**Table: elastic constant C12, elastic constant C44 and density of crystals of three elements**

For 12 crystals of three elements, the elastic constant C12, elastic constant C44 and density were calculated with SevenNet-l3i5 using SevenNet 0.13.0, and the results are collected in the table below.

```
crystal    structure  C12 (GPa)  C44 (GPa)  density (g/cm³)
MnCoNi2        F-43m      189.2        145             8.72
Cr6FeNi         Pm-3      181.3         60             7.71
TaCo4Mo        F-43m      176.9        111            11.45
HfSnO4       P-42_1m      166.2         88             7.88
Zn6WO8         Fm-3m      141.5         54             7.03
Mg2Ge3O8      P6_3mc      123.1         50             4.71
Zr3SiC4        P-43m      123.1         51             4.74
Ni5CuSn6       P-3m1      118.7         50             8.42
SiSnC2           R3m      102.1         81             5.37
Cd6Se5S           R3       39.9         12             5.20
Sr2Cd5Ag5      P-6m2       39.1         13             7.28
Sr2AsF        P4/mmm       36.8         13             4.21
```

Of the crystals in the table, MnCoNi2 has the highest elastic constant C44 (145 GPa) and Cd6Se5S the lowest elastic constant C44 (12 GPa). There is a general tendency for the elastic constant C12 to rise with the elastic constant C44: a higher elastic constant C44 mostly goes with a higher elastic constant C12. Compare SiSnC2 with Mg2Ge3O8: SiSnC2 has the higher elastic constant C44 (81 GPa against 50 GPa) but the lower elastic constant C12 (102.1 GPa against 123.1 GPa).